Results for crystals of space group R-3m: density and mean nearest-neighbour distance

Below are density and mean nearest-neighbour distance for 18 crystals of space group R-3m, as obtained from calculations with SevenNet-0 in SevenNet 0.13.0. Mean atomic mass is given for reference and is fixed by the formula of each crystal.

```
crystal   density (g/cm³)  mean nearest-neighbour distance (Å)  mean atomic mass (u)
PbBi                 10.9                               3.5173                 208.1
Ca2Hg3Ge              8.2                               3.1561                 125.8
Eu2SeS                6.4                               2.9834                 103.7
HfSnSe4               6.8                               2.8060                 102.2
LiBiS2                5.3                               2.7723                  70.0
RhRu                 12.1                               2.6865                 102.0
NiCu3                 9.0                               2.5155                  62.3
CoNi                  9.1                               2.4724                  58.8
SiGe3                 4.5                               2.4412                  61.5
YAuS2                 5.3                               2.4096                  87.5
YGaN2                 6.3                               2.2736                  46.7
Au2BrO3               8.6                               2.2141                  87.0
ScAgO2                5.4                               2.1100                  46.2
VMoN2                 7.6                               2.0854                  43.7
Zr3Ge3N8              5.9                               2.0696                  43.1
ZnSiN2                5.7                               1.9991                  30.4
NaCu3O2               4.6                               1.8993                  40.9
AgHF2                 4.2                               1.4844                  36.7
```

Mean atomic mass and mean nearest-neighbour distance tend to move together here. Crystals with a higher mean atomic mass mostly show a larger mean nearest-neighbour distance. The tendency does not hold for Au2BrO3 compared with CoNi. With mean atomic mass values of 87.0 u and 58.8 u, their mean nearest-neighbour distances are 2.2141 Å and 2.4724 Å, so the mean nearest-neighbour distance of Au2BrO3 is smaller. Of all entries, PbBi shows the largest mean nearest-neighbour distance (3.5173 Å) and AgHF2 the smallest (1.4844 Å).